A comparison of shear modulus and electronic permittivity in crystals of space group Pm-3m

The 10 crystals of space group Pm-3m considered here were each calculated with PBEsol, using Quantum ESPRESSO 7.5, and their shear modulus and electronic permittivity are collected in the table.

| crystal | shear modulus (GPa) | electronic relative permittivity |
|---|---|---|
| Cs3NaCl4 | 7.21 | 2.49 |
| CsK3Cl4 | 8.61 | 2.42 |
| Na4I3Cl | 9.81 | 3.23 |
| K3AgCl4 | 10.92 | 3.06 |
| LiAg3Br4 | 11.85 | 5.77 |
| NaLi3Br4 | 16.47 | 3.35 |
| Sn3PbF8 | 22.75 | 3.75 |
| Li4HCl3 | 24.94 | 3.24 |
| BaSr3S4 | 31.66 | 4.90 |
| Sr3PbS4 | 32.55 | 7.76 |

Of all entries, Sr3PbS4 has the highest shear modulus and Cs3NaCl4 the lowest shear modulus, at 32.55 GPa and 7.21 GPa respectively. On the whole, a higher shear modulus is accompanied by a higher electronic permittivity. Li4HCl3 and LiAg3Br4 go against this tendency. Li4HCl3 has the higher shear modulus of the two (24.94 GPa against 11.85 GPa). Yet its electronic permittivity is lower: 3.24 against 5.77. Of the crystals in the table, 5 contain chlorine. Their shear modulus averages 12.30 GPa, against 23.06 GPa for the others.